## Crystals of space group C2: band gap and density

This screening covers 12 crystals of space group C2. For each crystal, the band gap and density were computed at the r2SCAN level using the unnamed code. These calculations say nothing about whether all the crystals can be made. A few of them exist only on paper.

```
crystal	band gap (eV)	density (g/cm³)
Au9HgSn2	0.00	16.26
ZnCd2Te3	1.31	5.67
Cu4AgSn	0.00	9.40
Si4Ge3CO16	5.29	3.12
TaVMo8Si3Ge3	0.00	9.26
Sc4AlGaN6	1.14	4.72
ZnAg2SiSe2S2	1.25	4.94
HfTiGa2As2	0.00	8.47
In2CuAgTe2Se2	0.22	5.80
Al3Ga2As5	1.80	4.33
Li2Nb2N3F3	1.83	4.24
TiTa3Si6Ge2	0.00	8.48
```

Density and band gap tend to move in opposite directions. Where the density is higher, the band gap is usually smaller. Compare ZnCd2Te3 with Sc4AlGaN6. The density is 5.67 g/cm³ for ZnCd2Te3 and 4.72 g/cm³ for Sc4AlGaN6. The band gap, however, is 1.31 eV for ZnCd2Te3 and 1.14 eV for Sc4AlGaN6, so that of ZnCd2Te3 is larger.